Calculated surface energy and mean nearest-neighbour distance for films that contain copper

Values of surface energy and mean nearest-neighbour distance for 15 films that contain copper follow. They were calculated with MACE-MPA-0 in MACE.

| crystal | crystal structure | film | surface energy (J/m²) | mean nearest-neighbour distance (Å) |
|---|---|---|---|---|
| CoCu2(100) | C2/m | 18.4 Å | 1.77 | 2.484 |
| CuPt(10-10) | R-3m | 5.5 Å | 1.73 | 2.593 |
| AlIn2Cu3O6(100) | C2/m | 14.1 Å | 1.58 | 1.898 |
| Al4CuIr(100) | I422 | 12.2 Å | 1.55 | 2.528 |
| NiCu(110) | CsCl type | 8.0 Å | 1.54 | 2.469 |
| CuPd(110) | CsCl type | 12.8 Å | 1.35 | 2.607 |
| AlCoCu(110) | half-Heusler | 3.9 Å | 1.08 | 2.373 |
| Al2CuAg(110) | P4mm | 4.0 Å | 0.93 | 2.633 |
| SrCuSb(11-20) | P6_3/mmc | 6.7 Å | 0.78 | 2.793 |
| NiCuAgSn(010) | P2_1/m | 4.3 Å | 0.78 | 2.585 |
| CuAuSn2(010) | Imm2 | 10.7 Å | 0.76 | 2.676 |
| Al7Cu(110) | Pmmm | 4.6 Å | 0.71 | 2.755 |
| CuBiSeO(100) | P4/nmm | 5.9 Å | 0.40 | 2.325 |
| YCuTeO(11-20) | P3m1 | 4.0 Å | 0.34 | 2.197 |
| Cu2PS4(101) | I-42m | 13.8 Å | 0.17 | 2.115 |

At 2.793 Å, the mean nearest-neighbour distance of SrCuSb(11-20) is the largest mean nearest-neighbour distance in the table. At 1.898 Å, that of AlIn2Cu3O6(100) is the smallest mean nearest-neighbour distance. Surface energy and mean nearest-neighbour distance show no clear relation in this table. Although AlIn2Cu3O6(100) and Al4CuIr(100) have almost equal surface energy (1.58 J/m², 1.55 J/m²), the mean nearest-neighbour distance is 1.898 Å for AlIn2Cu3O6(100) and 2.528 Å for Al4CuIr(100).